We use VASP to calculate, with PBE+D4, the elastic constant C12, band gap and elastic constant C11 of 7 crystals of three elements. The table collects the results. With PBE+D4, calculated band gaps usually fall below the measured ones.

| crystal | structure | C12 (GPa) | band gap (eV) | C11 (GPa) |
|---|---|---|---|---|
| RbLi2Sb | Heusler | 6.89 | 1.16 | 60 |
| Li2CuSb | Heusler | 57.14 | 0.00 | 40 |
| Li2MgO2 | P-3m1 | 64.21 | 5.00 | 235 |
| Al5AuS8 | F-43m | 81.65 | 1.16 | 124 |
| Li2AgSb | Heusler | 51.85 | 0.00 | 45 |
| CsLi2Sb | Heusler | 3.90 | 0.71 | 61 |
| GaInSe3 | R3m | 31.78 | 0.33 | 89 |

If we take the 4 crystals that contain antimony, their band gap averages 0.47 eV. The rest average 2.16 eV. Where the elastic constant C11 is higher, the band gap tends to be larger too. The tendency fails for GaInSe3 against RbLi2Sb: the elastic constant C11 of GaInSe3 is higher (89 GPa versus 60 GPa), and still its band gap is smaller (0.33 eV versus 1.16 eV).